We compute the band gap, shear modulus and Poisson's ratio of 6 crystals that contain oxygen with PBEsol, using VASP, and collect the results in the table below.

```
crystal            band gap (eV)  shear modulus (GPa)  Poisson's ratio
Si3SnO8 (Pmmm)             3.038                154.4            0.252
Sr2HfFeO6 (Fm-3m)          0.000                108.2            0.258
Y3InO (Pm-3m)              0.000                 53.0            0.253
BaCd3O4 (Pm-3m)            0.000                 39.0            0.344
MgZn8CdO10 (P3m1)          0.249                 37.1            0.376
Y2SeO2 (I4/mmm)            2.120                 31.5            0.344
```

In this set, the band gap does not follow the Poisson's ratio in any evident way.

With PBEsol, band gaps typically come out smaller than in experiment.